The table below lists the band gaps of 8 crystals that contain aluminium, as calculated with PBE in VASP. The structural parameters on which these values rest were obtained in an earlier relaxation with PBEsol. The mean atomic mass in the table is not a result of the calculations but follows directly from the chemical formula.

| crystal | structure | mean atomic mass (u) | band gap (eV) |
|---|---|---|---|
| Ta3Al3C5 | P6_3/mmc | 62.2 | 0.00 |
| Al3Cu2Ir | Fmm2 | 66.7 | 0.00 |
| Al2Cu3Ag3 | R-3m | 71.0 | 0.00 |
| Nb6AlSiC4 | P-6m2 | 55.0 | 0.00 |
| AlInAs2 | Pmc2_1 | 72.9 | 0.77 |
| NbAlO4 | P2_1 | 30.6 | 2.60 |
| AlBN2 | R3m | 16.5 | 3.14 |
| Al3GaF12 | Im-3m | 23.7 | 6.22 |

In general, a higher mean atomic mass goes together with a smaller band gap in this set, although the relation is not strict. AlInAs2 and Ta3Al3C5 illustrate that the relation is not strict: AlInAs2 has the higher mean atomic mass of the two (72.9 u against 62.2 u), yet the larger band gap (0.77 eV against 0.00 eV).